### Minimum direct gaps of crystals that contain oxygen

For 12 crystals that contain oxygen, the table gives the minimum direct gaps as calculated with PBE0@PBE in GPAW 26.7.0. Before these calculations, the crystal structures had been relaxed with PBE. The mean atomic mass column is derived from the formula, not computed.

| crystal | structure | mean atomic mass (u) | minimum direct gap (eV) |
|---|---|---|---|
| AlPO4 | P2_1 | 20.33 | 8.1 |
| SiGeO4 | Cc | 27.45 | 6.8 |
| HfSi3O8 | P2/m | 32.56 | 4.5 |
| Li4TaSbO6 | C2 | 35.54 | 5.0 |
| Sr3GaPO7 | P6_3mc | 39.63 | 5.4 |
| Lu2Si2O7 | C2/m | 47.10 | 7.4 |
| Zn3SnO4 | P3m1 | 47.36 | 1.9 |
| NaTaO3 | R-3 | 50.39 | 7.3 |
| Na2Hf2O5 | P4/mmm | 53.66 | 5.0 |
| LuNbO4 | P2_1 | 55.31 | 5.8 |
| ZrHf3O8 | P-4m2 | 62.89 | 7.1 |
| HfO2 | fluorite | 70.16 | 6.3 |

The largest minimum direct gap belongs to AlPO4 at 8.1 eV, the smallest minimum direct gap to Zn3SnO4 at 1.9 eV. In this table, mean atomic mass and minimum direct gap show no clear relation. With 47.10 u and 47.36 u, Lu2Si2O7 and Zn3SnO4 are close in mean atomic mass, while their minimum direct gap is clearly apart (7.4 eV and 1.9 eV).